Computed degree of spin polarisation near the Fermi level and density for a set of crystals of space group P2/m

The table below lists the degree of spin polarisation near the Fermi level and density of 13 crystals of space group P2/m, calculated with PBE in Quantum ESPRESSO 7.5.

```
crystal,degree of spin polarisation (%),density (g/cm³)
Ti3Al2Cu,8.42,4.640
Ni3Pt,60.66,12.392
CoCu2Pt,59.80,12.349
Ti2FeMo,2.00,7.058
Co3Ni4Cu,74.27,8.959
Li4MnCuO4,98.51,3.550
Co5Ru,51.81,9.488
Ni4HCl,59.80,6.089
Fe2CoPt,67.03,11.849
Co3Ni4Ag,76.33,9.150
FeMo3N4,0.46,8.463
MnMo3N4,1.58,8.594
CoNiCu2,65.49,8.852
```

The density ranges from 3.550 g/cm³ for Li4MnCuO4 to 12.392 g/cm³ for Ni3Pt. The density and the degree of spin polarisation near the Fermi level appear to be unrelated in this table. Those 3 crystals that contain platinum show a mean density of 12.197 g/cm³, whereas the others show 7.484 g/cm³.